The density of states near the Fermi level and formation energy of 10 crystals of four elements are listed below. They were computed with GPAW, using PBE+D3(BJ). The column with the mean atomic mass is not a computed result. It is derived from the formula.

```
crystal     structure  DOS within 0.2 eV of the Fermi level (states/eV per atom)  mean atomic mass (u)  formation energy (eV/atom)
AlInTeSe2          Cm                                                      0.136                 85.47                      −0.483
Sb2AsPF          C2/m                                                      0.165                 73.68                      −0.451
VWTe2Se2         P3m1                                                      0.269                107.99                      −0.397
HfPt2Te5Se       P3m1                                                      0.298                142.85                      −0.591
GaAgSeS            Pm                                                      0.361                 72.16                      −0.314
VGaSe2S2        P-4m2                                                      0.484                 57.12                      −0.480
VReTe2S2        P-6m2                                                      0.534                 92.75                      −0.435
NbPt2Te5Se       P3m1                                                      0.558                133.34                      −0.392
NbMoI2N2        P-6m2                                                      0.698                 78.45                       0.116
Na2Ga2Se3S       P3m1                                                      0.985                 56.80                      −0.128
```

At the top of the range in density of states near the Fermi level stands Na2Ga2Se3S, with 0.985 states/eV per atom. At the bottom stands AlInTeSe2, with 0.136 states/eV per atom. In most cases, a higher density of states near the Fermi level goes with a higher formation energy. VGaSe2S2 and VWTe2Se2 go against this tendency. The density of states near the Fermi level of VGaSe2S2 is higher, 0.484 states/eV per atom against 0.269 states/eV per atom. Yet its formation energy is lower, −0.480 eV/atom against −0.397 eV/atom. The density of states near the Fermi level averages 0.591 states/eV per atom over the 4 crystals that contain sulfur. Over the rest it averages 0.354 states/eV per atom.